**Calculated electron affinity and band gap of films that contain oxygen**

The table lists the calculated electron affinity and band gap of 9 films that contain oxygen. All values were obtained with WC in GPAW. Prior to these calculations, all structures had been relaxed with r2SCAN.

\begin{tabular}{lrrrr}
\hline
crystal & crystal structure & film & electron affinity (eV) & band gap (eV) \\
\hline
BeO(001) & P4\_2/mnm & 13.4 Å & 1.431 & 5.56 \\
CaWO4(101) & I4\_1/a & 14.2 Å & 2.079 & 3.99 \\
Hf2N2O(101) & I4/mmm & 11.2 Å & 2.947 & 2.17 \\
MgZnO2(010) & Pmc2\_1 & 16.8 Å & 3.389 & 1.66 \\
HfO2(010) & Pca2\_1 & 15.0 Å & 3.406 & 3.68 \\
GeO2(0001) & P3\_221 & 9.5 Å & 4.573 & 3.64 \\
ZnO(10-10) & wurtzite & 11.4 Å & 4.900 & 0.86 \\
SnSiO4(010) & P2\_12\_12 & 9.8 Å & 5.147 & 1.76 \\
TiO2(100) & rutile & 6.9 Å & 5.614 & 2.14 \\
\hline
\end{tabular}

- The band gaps and electron affinities in the table are broadly anticorrelated: crystals with a larger band gap mostly show a smaller electron affinity.
- An exception to this trend is HfO2(010): its band gap is larger than that of Hf2N2O(101) (3.68 eV vs 2.17 eV), yet its electron affinity is larger (3.406 eV vs 2.947 eV).
- Although the band gaps of Hf2N2O(101) and TiO2(100) are almost equal, at 2.17 eV and 2.14 eV, their electron affinities are clearly different, at 2.947 eV and 5.614 eV.